**Calculated work function and mean nearest-neighbour distance of films that contain silicon**

What follows is a table of work function and mean nearest-neighbour distance for 14 films that contain silicon, computed with Quantum ESPRESSO at the PBE level.

| crystal | crystal structure | film | work function (eV) | mean nearest-neighbour distance (Å) |
|---|---|---|---|---|
| CoSi2(111) | – | 12 Å, Si at the surface | 4.995 | 2.3021 |
| CoNi2Si6(001) | Immm | 11.4 Å | 4.835 | 2.3158 |
| Pt2SiGe(100) | Pmn2_1 | 3.7 Å | 4.835 | 2.4640 |
| Pd2SiGe(100) | Pmn2_1 | 7.0 Å | 4.527 | 2.4324 |
| MoSi2(001) | I4/mmm | 3.9 Å | 4.421 | 2.4929 |
| WSi2(110) | I4/mmm | 13.7 Å | 4.321 | 2.5561 |
| TiNiSi(110) | half-Heusler | 5.9 Å | 4.178 | 2.3416 |
| CaSi2(11-20) | CdI2 type | 3.9 Å | 4.167 | 2.6443 |
| TiPtSi(110) | half-Heusler | 6.3 Å | 4.153 | 2.4776 |
| TiSiN2(11-20) | R-3m | 5.6 Å | 4.089 | 1.9053 |
| Y3Ga4Si2(11-20) | – | 13 Å, Si at the surface | 4.060 | 2.6724 |
| ZrVSi(100) | P4/nmm | 5.5 Å | 3.921 | 2.5762 |
| ScZr3Si4(100) | Imm2 | 3.8 Å | 3.834 | 2.5822 |
| Ca4AgAuSi2(010) | – | 8 Å, Au at the surface | 2.897 | 2.7937 |

The work function is largest for CoSi2(111), with 4.995 eV, and smallest for Ca4AgAuSi2(010), with 2.897 eV. Across the table, crystals with a larger mean nearest-neighbour distance tend to have a smaller work function, although the trend is not strict. An example that runs the other way is Pt2SiGe(100), whose mean nearest-neighbour distance of 2.4640 Å is larger than the 1.9053 Å of TiSiN2(11-20), while its work function, 4.835 eV, is larger than the 4.089 eV found for TiSiN2(11-20).